Computed distance to the site's neighbours, gap between filled and empty levels, change in volume per atom and substitution energy of selenium-doped crystals

Listed are 7 selenium-doped crystals with their distance to the site's neighbours, gap between filled and empty levels, change in volume per atom and substitution energy, as calculated in the unnamed plane-wave code with HSE06.

\begin{tabular}{lrrrrrr}
\hline
crystal & crystal structure & defect & mean distance to neighbours (Å) & gap between filled and empty levels (eV) & change in volume (\%) & substitution energy (eV) \\
\hline
InAs & zinc blende & Se-doped, cell of 32 atoms & 2.68 & 0.00 & 0.86 & 3.46 \\
Ca2Ta2O7 & Fd-3m & Se-doped, cell of 44 atoms & 2.43 & 3.03 & 3.49 & 5.97 \\
Sr3Ti2O7 & I4/mmm & Se-doped, cell of 48 atoms & 2.41 & 2.68 & 3.97 & 5.35 \\
ZnO & rock salt & Se-doped, cell of 54 atoms & 2.37 & 2.08 & 3.42 & 4.24 \\
MgSiO3 & Pnma & Se-doped, cell of 40 atoms & 2.28 & 5.46 & 6.34 & 8.56 \\
Na3InP2O8 & C2/m & Se-doped, cell of 42 atoms & 2.18 & 4.51 & 4.81 & 4.04 \\
InCuO2 & R-3m & Se-doped, cell of 28 atoms & 2.11 & 1.69 & 5.01 & 3.08 \\
\hline
\end{tabular}

Of the crystals listed, Se-doped MgSiO3 had the highest substitution energy, 8.56 eV, and Se-doped InCuO2 the lowest substitution energy, 3.08 eV. On the whole, a larger gap between filled and empty levels went with a higher substitution energy in this table. The comparison of Se-doped Na3InP2O8 with Se-doped Sr3Ti2O7 ran the other way. With 4.51 eV against 2.68 eV, Se-doped Na3InP2O8 had the larger gap between filled and empty levels, yet its substitution energy of 4.04 eV was lower than the 5.35 eV of Se-doped Sr3Ti2O7. Averaged over the 3 crystals that contain indium, the substitution energy was 3.53 eV. For the rest it was 6.03 eV. Each defect was neutral, and its energy was calculated for exchange of atoms with the pure elements.